Calculated values of surface energy and mean nearest-neighbour distance across films that contain iridium

Using MACE at the MACE-MPA-0 level, we calculated the surface energy and mean nearest-neighbour distance of 16 films that contain iridium. The results are tabulated below.

| crystal | crystal structure | film | surface energy (J/m²) | mean nearest-neighbour distance (Å) |
|---|---|---|---|---|
| CoIrSi2(001) | P2_1 | 13.9 Å | 1.696 | 2.3623 |
| Al3NiCuIr(110) | P4mm | 4.2 Å | 1.470 | 2.4903 |
| LaNiIrAs2(100) | P4/nmm | 6.5 Å | 0.947 | 2.5328 |
| MgMn2Ir(100) | Ama2 | 6.7 Å | 1.275 | 2.6399 |
| BaIrGe(100) | P4/nmm | 6.3 Å | 0.649 | 2.7006 |
| Al2CoIr(110) | Heusler | 8.3 Å | 1.956 | 2.5065 |
| Pt2Ir(001) | Immm | 12.5 Å | 1.982 | 2.7167 |
| ZrIr2MoSi2(010) | Pmc2_1 | 14.5 Å | 2.355 | 2.4687 |
| Ir3W(0001) | P6_3/mmc | 11.0 Å | 2.475 | 2.6636 |
| CoIrRu(100) | Imm2 | 6.7 Å | 2.646 | 2.5361 |
| TiIrO4(010) | Cmmm | 9.8 Å | 0.604 | 1.9545 |
| Al4CuIr(100) | I422 | 6.1 Å | 1.496 | 2.4742 |
| VIr(110) | P4/mmm | 5.8 Å | 2.829 | 2.6391 |
| IrGe(010) | Pnma | 3.6 Å | 1.035 | 2.4602 |
| IrTe2(010) | C2/m | 4.0 Å | 0.576 | 2.5442 |
| Ni2AuIr(110) | Pmmm | 4.3 Å | 1.495 | 2.5443 |

At 2.7167 Å, the mean nearest-neighbour distance of Pt2Ir(001) is the largest in the set. At the other end, TiIrO4(010) has a mean nearest-neighbour distance of 1.9545 Å. There is no obvious connection between the surface energy and the mean nearest-neighbour distance of these crystals.